## Calculated mean nearest-neighbour distance and band gap of sheets that contain platinum

The following table gives the calculated mean nearest-neighbour distance and band gap for each of 19 sheets that contain platinum. All values were obtained with GFN1-xTB in tblite.

| crystal | mean nearest-neighbour distance (Å) | band gap (eV) |
|---|---|---|
| CuPt3Se4 | 2.45 | 0.000 |
| Pt3GeSe4 | 2.44 | 0.000 |
| ZnPt3Se4 | 2.45 | 0.000 |
| NbPtS4 | 2.42 | 0.000 |
| Pt2WS6 | 2.40 | 0.000 |
| ZrHfPt2Se8 | 2.59 | 0.514 |
| ZrPt3Se8 | 2.57 | 0.561 |
| Zr2Pt2SeS7 | 2.47 | 0.667 |
| Zr2PtSe2S4 | 2.52 | 0.766 |
| Zr2PtSnS8 | 2.47 | 0.800 |
| ZrPt2Se2S4 | 2.49 | 0.954 |
| Pt3TeSe5 | 2.55 | 0.960 |
| Pt6TeSe10S | 2.52 | 0.970 |
| ZrPt3SeS7 | 2.45 | 0.994 |
| Pt3SnSe8 | 2.53 | 1.017 |
| Pt4Se3S5 | 2.45 | 1.207 |
| Pt2SeS3 | 2.44 | 1.313 |
| Pt3Se2S4 | 2.45 | 1.351 |
| Pt3SnS8 | 2.40 | 1.575 |

The mean band gap is 1.131 eV among the 3 crystals that contain tin and 0.641 eV among the rest. For these crystals, knowing the band gap tells us little about the mean nearest-neighbour distance.